We start with a table of 7 films with (11-20) faces. Its columns show the density of states near the Fermi level and work function, each calculated with the unnamed code at the HSE06 level. The crystal structures used here had already been relaxed with r2SCAN, which is a different method.

| crystal | crystal structure | film | DOS within 0.2 eV of the Fermi level (states/eV per atom) | work function (eV) |
|---|---|---|---|---|
| AgPtBi2(11-20) | P-3m1 | 8.9 Å | 0.36 | 4.375 |
| MgSc2N(11-20) | P6_3/mmc | 6.4 Å | 0.71 | 3.138 |
| Sb3Te2(11-20) | R-3m | 10.5 Å | 0.29 | 4.849 |
| Ti3Al2Mo(11-20) | P-3m1 | 8.9 Å | 0.48 | 4.729 |
| LaAlSi2(11-20) | P-3m1 | 8.3 Å | 0.30 | 3.423 |
| Hf4BiAsP2(11-20) | P-6m2 | 9.3 Å | 0.26 | 3.993 |
| SrPt2Si(11-20) | P6_222 | 4.1 Å | 0.28 | 3.092 |

For these crystals, the work function and the density of states near the Fermi level do not appear to be related in any clear way.